**Calculated mean nearest-neighbour distance and maximum zone-centre phonon frequency without LO shift for crystals of space group Pmmm that contain silicon**

Calculations with PET-OMAD-S, performed in UPET, provide the mean nearest-neighbour distance and maximum zone-centre phonon frequency without LO shift of the 14 crystals of space group Pmmm that contain silicon tabulated below.

| crystal | mean nearest-neighbour distance (Å) | max. phonon at Γ, no LO shift (cm⁻¹) |
|---|---|---|
| TiSi3O8 | 1.7876 | 908.0 |
| Ti2VMoSi4 | 2.5073 | 416.9 |
| ZrTi2VSi4 | 2.5804 | 402.6 |
| Ta2NbVSi4 | 2.5362 | 399.9 |
| Ti3TaSi4 | 2.5781 | 393.7 |
| HfTi2VSi4 | 2.5537 | 390.9 |
| TiTaSiGe | 2.5730 | 372.2 |
| Zr2TaWSi4 | 2.5932 | 370.7 |
| Hf7VSi8 | 2.6598 | 354.5 |
| ZrTaSiGe | 2.6381 | 351.9 |
| HfTaSiGe | 2.6323 | 345.7 |
| ZrVPd2Si4 | 2.6107 | 344.2 |
| HfPdWSi | 2.7127 | 298.7 |
| Hf2SiGeTe8 | 2.7684 | 221.0 |

The largest mean nearest-neighbour distance in the table belongs to Hf2SiGeTe8 (2.7684 Å), whereas the smallest mean nearest-neighbour distance is found for TiSi3O8 (1.7876 Å). The maximum zone-centre phonon frequency without LO shift and the mean nearest-neighbour distance show a broad tendency to run in opposite directions. Crystals with a higher maximum zone-centre phonon frequency without LO shift mostly have a smaller mean nearest-neighbour distance. A counterexample is provided by ZrTi2VSi4 and HfTi2VSi4. The former has the higher maximum zone-centre phonon frequency without LO shift, 402.6 cm⁻¹ as opposed to 390.9 cm⁻¹, but the larger mean nearest-neighbour distance, 2.5804 Å as opposed to 2.5537 Å. Descending one group of the periodic table in the series TiTaSiGe 2.5730 Å, ZrTaSiGe 2.6381 Å, HfTaSiGe 2.6323 Å, the mean nearest-neighbour distance follows no uniform direction.